The values in this table are calculated density and effective hole mass for 11 crystals of space group P1, obtained with PBEsol as implemented in Quantum ESPRESSO 7.5. Some of these crystals exist only on paper. Calculations like these do not show whether they can be made.

```
crystal        density (g/cm³)  hole mass (mₑ)
AlIn4SbAsP3              4.904           0.110
Li2ZnGeTe2Se2            4.537           0.341
MgZn3Cd2O6               5.694           0.379
Mg2Zn5CdO8               5.198           0.662
Ge3Se5O                  4.768           0.879
Nb2SbAsO8                5.449           1.019
Li3AlGa2SO5              4.226           1.053
SiGeS3O                  2.808           1.289
GaInP2N4O2               4.451           1.789
WMo3O12                  5.157           2.696
AlGa6InO12               5.786           3.645
```

The density is highest for AlGa6InO12 (5.786 g/cm³) and lowest for SiGeS3O (2.808 g/cm³). No clear connection between the density and the effective hole mass appears in these data. The mean density is 4.038 g/cm³ for the 3 crystals that contain germanium and 5.108 g/cm³ for the others.